**Computed Fermi velocity and density of states near the Fermi level for crystals that contain silicon**

I calculated the Fermi velocity and density of states near the Fermi level of 8 crystals that contain silicon with PBEsol in PySCF 2.15.1 and list the results in the table below. All structures were relaxed with r2SCAN prior to the calculations reported here. The mean atomic mass is taken from the formula of each crystal and does not come from the computations.

| crystal | structure | mean Fermi velocity (×10⁵ m/s) | DOS within 0.2 eV of the Fermi level (states/eV per atom) | mean atomic mass (u) |
|---|---|---|---|---|
| Pt2Si | I4/mmm | 10.23 | 0.3 | 139.4 |
| LuSi | Cmcm | 5.10 | 0.5 | 101.5 |
| SiGeSn2 | R3m | 4.97 | 0.2 | 84.5 |
| SiSb | P6/mmm | 13.48 | 0.5 | 74.9 |
| SiSn | R-3m | 4.49 | 0.2 | 73.4 |
| RuSi | NiAs type | 2.36 | 0.5 | 64.6 |
| CaSi2 | fluorite | 5.79 | 0.4 | 32.1 |
| SiC | WC type | 11.11 | 0.3 | 20.0 |

Of all entries, SiSb has the highest Fermi velocity (13.48 ×10⁵ m/s) and RuSi the lowest (2.36 ×10⁵ m/s). I find no clear relation between the Fermi velocity and the density of states near the Fermi level in this set.